**Values of effective electron mass and band gap for a set of crystals that contain potassium**

For 9 crystals that contain potassium, I calculated the effective electron mass and band gap with PBE in GPAW 26.7.0, and the results are in the table below. Before these calculations, I relaxed the structures with PBEsol. Only the mean atomic mass is not a result of the calculations, since it follows from the formula. One caveat: calculations like these can't show that every crystal here can be made, and some exist only on paper.

| crystal | structure | mean atomic mass (u) | electron mass (mₑ) | band gap (eV) |
|---|---|---|---|---|
| K2AuAs | Cmcm | 87.52 | 0.284 | 0.986 |
| K2SnSe3 | P-1 | 72.30 | 0.358 | 1.694 |
| KPH2SO3 | Cm | 19.02 | 0.459 | 4.757 |
| KLiTa2O6 | R32 | 50.39 | 0.494 | 2.592 |
| K2AuCl3 | P-3m1 | 63.59 | 0.563 | 1.425 |
| KLaHf2O6 | Pmm2 | 63.10 | 0.674 | 3.603 |
| K2MgH2F2 | I4/mmm | 20.36 | 0.702 | 4.751 |
| KYHg2Cl8 | Cm | 67.73 | 0.847 | 2.118 |
| KMnAgS2 | I-4m2 | 53.21 | 1.832 | 0.713 |

Broadly speaking, a crystal with a higher mean atomic mass has a smaller band gap, but the pattern is not strict. K2SnSe3 doesn't follow this. Its mean atomic mass is higher than that of KMnAgS2 (72.30 u against 53.21 u), yet its band gap, 1.694 eV, is larger than the 0.713 eV of KMnAgS2. The largest band gap belongs to KPH2SO3 (4.757 eV), while KMnAgS2 has the smallest (0.713 eV). Take K2AuCl3 and KLaHf2O6. Their mean atomic mass is almost equal (63.59 u against 63.10 u), while their band gap differs clearly (1.425 eV against 3.603 eV). The 3 crystals that contain oxygen have a mean band gap of 3.651 eV, and the others one of 1.948 eV.